**Crystals that contain arsenic: band gap and effective hole mass**

The table below lists the band gap and effective hole mass of 6 crystals that contain arsenic, all calculated with LDA in GPAW 26.7.0. These runs start from structures that r2SCAN had already relaxed.

\begin{tabular}{lrrr}
\hline
crystal & structure & band gap (eV) & hole mass (mₑ) \\
\hline
AlIn3AsP3 & P3m1 & 0.41 & 0.12 \\
Al3SbAs2 & I-4m2 & 1.05 & 0.19 \\
MgSiAs2 & I-42d & 1.19 & 0.20 \\
Al6AsP5 & C222 & 1.34 & 0.32 \\
Ga6AsP5 & C222 & 1.38 & 0.18 \\
BaHfAs2O8 & P-3m1 & 3.83 & 1.85 \\
\hline
\end{tabular}

The largest band gap belongs to BaHfAs2O8 (3.83 eV), the smallest to AlIn3AsP3 (0.41 eV). As a rule, though with exceptions, the effective hole mass is larger where the band gap is larger.

This does not hold for Ga6AsP5 and MgSiAs2, though: the band gap of Ga6AsP5 is larger (1.38 eV compared with 1.19 eV), yet its effective hole mass is smaller than that of MgSiAs2 (0.18 mₑ compared with 0.20 mₑ). Mean band gap: 0.93 eV for the 3 crystals that contain aluminium, 2.13 eV for all others. With LDA, calculated band gaps are typically on the small side compared with measurement.